The table lists the density, elastic constant C11 and Young's modulus of 8 crystals that contain magnesium. All values were calculated with WC in GPAW 26.7.0.

```
crystal     structure  density (g/cm³)  C11 (GPa)  Young's modulus (GPa)
MgTe      zinc blende            3.779      45.46                     31
MgTe         wurtzite            3.782      52.13                     30
MgSe      zinc blende            3.277      58.62                     40
Mg2Pb    antifluorite            5.345      67.49                     60
Mg2Sn    antifluorite            3.629      77.15                     70
Mg2Ge    antifluorite            3.110     112.02                    102
Mg2Si    antifluorite            2.007     118.85                    109
Mg2C     antifluorite            2.518     284.28                    192
```

In this table, the Young's modulus tends to be lower where the density is higher. Mg2Pb has a higher density than MgTe (zinc blende), at 5.345 g/cm³ against 3.779 g/cm³. Yet its Young's modulus is higher, at 60 GPa against 31 GPa.